### Crystals that contain cobalt: longitudinal speed of sound and elastic constant C13

For each of 13 crystals that contain cobalt, the table shows the longitudinal speed of sound and elastic constant C13. These are calculated values (EAM, LAMMPS).

```
crystal     structure  longitudinal speed of sound (km/s)  C13 (GPa)
FeCoPd2        P4/mmm                               5.082      167.1
CoNi2Cu         I-4m2                               5.487      139.8
CoCuPt2           R3m                               4.110      132.3
FeCo2Pd2          R3m                               4.980      114.6
CoCu3          I4/mmm                               4.769      108.9
CoNi2           P-3m1                               5.640      101.7
CoAg          WC type                               4.590       95.9
FeCo2Ni         P-6m2                               5.281       94.1
Fe2Co5Ni3        P3m1                               5.319       93.9
Co2NiCu         P-6m2                               5.267       85.3
CoNi4Cu2Pt       P3m1                               4.575       85.0
Co2NiCu3        P-3m1                               5.055       80.8
AlCo2Cu          P3m1                               4.444       50.5
```

The range of longitudinal speed of sound runs from 4.110 km/s for CoCuPt2 up to 5.640 km/s for CoNi2. The elastic constant C13 and the longitudinal speed of sound show no clear relation in this table. The 7 crystals that contain nickel have a mean longitudinal speed of sound of 5.232 km/s, the rest one of 4.662 km/s.